### The formation energy, lattice parameter c and volume per atom of crystals of space group P-31m

In this table you will find 7 crystals of space group P-31m. I computed their formation energy, lattice parameter c and volume per atom with vdW-DF-C09, running SIESTA. Unlike the other values, the mean atomic mass follows from the chemical formula and not from the calculations.

| crystal | formation energy (eV/atom) | c (Å) | mean atomic mass (u) | volume per atom (Å³) |
|---|---|---|---|---|
| La2MoO6 | −2.802 | 4.49 | 52.20 | 14.499 |
| Al2MoO6 | −2.716 | 4.26 | 27.32 | 9.416 |
| Mg2CdCl6 | −1.923 | 5.76 | 41.52 | 22.684 |
| In2MoO6 | −1.794 | 4.42 | 46.84 | 11.973 |
| MgCd2Cl6 | −1.648 | 5.74 | 51.31 | 23.368 |
| CaCo2O6 | −1.565 | 4.94 | 28.22 | 11.103 |
| Tl2MoO6 | −1.248 | 4.49 | 66.74 | 12.998 |

If we sort the table by lattice parameter c, Al2MoO6 comes at one end with 4.26 Å and Mg2CdCl6 at the other with 5.76 Å. Where the volume per atom is larger, the lattice parameter c is mostly larger as well. Not every pair fits. For La2MoO6 and CaCo2O6 the volume per atom is 14.499 Å³ and 11.103 Å³, the lattice parameter c 4.49 Å and 4.94 Å, so La2MoO6 has the smaller lattice parameter c in spite of its larger volume per atom. Among the 4 crystals that contain molybdenum, the lattice parameter c averages 4.42 Å. Among the others it averages 5.48 Å.